Computed defect formation energy and maximum gap near the Fermi level for a set of point defects in crystals that contain magnesium

Listed below are the defect formation energy and maximum gap near the Fermi level of 6 point defects in crystals that contain magnesium, each computed at the PBE level with Quantum ESPRESSO.

```
crystal     crystal structure                               defect  defect formation energy (eV)  max. gap near the Fermi level (eV)
MgZnGe2O6                  R3         Mg vacancy, cell of 39 atoms                         8.715                                2.75
MgTe                 wurtzite         Te vacancy, cell of 35 atoms                         3.591                                1.50
MgZnO2                   P3m1    Cu interstitial, cell of 33 atoms                         3.683                                1.45
Mg3MnTe4                P-4m2         Mn vacancy, cell of 31 atoms                         1.733                                1.11
SrMg2FeH8               P-3m1  Fe-on-Mg antisite, cell of 36 atoms                         2.427                                0.96
MgCd5Se3S3               P3m1     O interstitial, cell of 37 atoms                         0.018                                0.79
```

- The maximum gap near the Fermi level was largest for the Mg vacancy in MgZnGe2O6 (2.75 eV) and smallest for the O interstitial in MgCd5Se3S3 (0.79 eV).
- A tendency was seen for the maximum gap near the Fermi level to be larger in crystals with a higher defect formation energy.
- Compared with the Te vacancy in MgTe, the Cu interstitial in MgZnO2 had a higher defect formation energy (3.683 eV against 3.591 eV) but a smaller maximum gap near the Fermi level (1.45 eV against 1.50 eV), contrary to the trend.

The defects carried no charge, and the pure elements served as the reference for exchanged atoms in their energies.